Shown below are 8 point defects in crystals that contain silicon with their distance to the site's neighbours and change in volume per atom. All values were calculated with PET-MAD-S 1.6+D3(BJ) using UPET.

```
crystal      crystal structure                                         defect  mean distance to neighbours (Å)  change in volume (%)
Si5GeN8                    I-4                     Ga-doped, cell of 28 atoms                            1.893                  1.95
SiC                        R3m                                       14.3% Ga                            1.987                  2.85
Si4SnC5                   P3m1                      P-doped, cell of 40 atoms                            2.160                  2.62
Ti2Si3C5                   R3m                                         25% In                            2.168                  2.48
SiGe2                     F222  25% As, −1% biaxial strain in the (110) plane                            2.420                  1.67
Co4Si3Ge                    R3                                         25% Ni                            2.526                  1.03
Si3Ge6SnPb2               P31m                     Sb-doped, cell of 36 atoms                            2.627                 −0.27
RuSi                     P2_13                                         25% Re                            2.696                  1.36
```

Among these crystals, the distance to the site's neighbours is largest for RuSi with 25% Re and smallest for Ga-doped Si5GeN8, at 2.696 Å and 1.893 Å respectively. Crystals with a larger change in volume per atom tend to have a smaller distance to the site's neighbours. P-doped Si4SnC5 and Ga-doped Si5GeN8 go against this tendency. The change in volume per atom of P-doped Si4SnC5 is larger (2.62 % against 1.95 %), while its distance to the site's neighbours is larger: 2.160 Å against 1.893 Å. Grouping the table shows a mean distance to the site's neighbours of 2.105 Å among the 3 crystals that contain carbon and of 2.432 Å among the remainder.